### Mean nearest-neighbour distance, band gap and effective hole mass calculated for crystals of four elements

Calculations with LDA in CP2K give the mean nearest-neighbour distance, band gap and effective hole mass of the 7 crystals of four elements listed in the table below.

<table>
<tr><th>crystal</th><th>mean nearest-neighbour distance (Å)</th><th>band gap (eV)</th><th>hole mass (mₑ)</th></tr>
<tr><td>LaAl2BiO6 (P4/nbm)</td><td>2.00</td><td>2.76</td><td>1.04</td></tr>
<tr><td>ZrSn2Pb3O9 (Amm2)</td><td>2.07</td><td>2.45</td><td>0.94</td></tr>
<tr><td>MgZn2CdO4 (P1)</td><td>1.96</td><td>0.78</td><td>0.54</td></tr>
<tr><td>Al7As2P3N2 (Cm)</td><td>2.15</td><td>0.86</td><td>0.47</td></tr>
<tr><td>Al4SbAs2P (Pm)</td><td>2.43</td><td>0.73</td><td>0.36</td></tr>
<tr><td>Al2GaAsP2 (P3m1)</td><td>2.36</td><td>1.32</td><td>0.27</td></tr>
<tr><td>Al4GaIn3As8 (Amm2)</td><td>2.47</td><td>0.77</td><td>0.13</td></tr>
</table>

The largest band gap in the table belongs to LaAl2BiO6 (2.76 eV), the smallest to Al4SbAs2P (0.73 eV). As a broad tendency, the crystals with the larger effective hole mass are also those with the larger band gap, but the tendency admits exceptions. Compare MgZn2CdO4 with Al2GaAsP2. The effective hole mass is 0.54 mₑ for MgZn2CdO4 and 0.27 mₑ for Al2GaAsP2, so that of MgZn2CdO4 is larger. Even so, the band gap of MgZn2CdO4, 0.78 eV, is smaller than that of Al2GaAsP2, 1.32 eV. The 3 crystals that contain oxygen have a mean band gap of 2.00 eV, the others one of 0.92 eV. The band gaps here come from LDA, which usually gives values smaller than measured ones.